### Bulk modulus and shear modulus for a set of crystals of space group I-4m2 that contain oxygen

The following table gathers 7 crystals of space group I-4m2 that contain oxygen, together with their bulk modulus and shear modulus as calculated at the PET-MAD-S 1.6 level in UPET.

<table>
<tr><th>crystal</th><th>bulk modulus (GPa)</th><th>shear modulus (GPa)</th></tr>
<tr><td>LaLuV2O8</td><td>116.79</td><td>39</td></tr>
<tr><td>MgZn4O5</td><td>141.48</td><td>42</td></tr>
<tr><td>W4BO</td><td>296.28</td><td>100</td></tr>
<tr><td>NbInSi2O8</td><td>223.99</td><td>97</td></tr>
<tr><td>VInSi2O8</td><td>218.08</td><td>85</td></tr>
<tr><td>NbWO4</td><td>198.69</td><td>85</td></tr>
<tr><td>InSi2SbO8</td><td>203.87</td><td>98</td></tr>
</table>

As a rule, though not without exceptions, the crystals whose shear modulus is higher are also those whose bulk modulus is higher. Contrary to this tendency, InSi2SbO8 has a higher shear modulus than NbInSi2O8 (98 GPa against 97 GPa), while its bulk modulus is lower (203.87 GPa against 223.99 GPa).

Calculations of this kind do not show whether all of these crystals can actually be made, and some of them exist only on paper.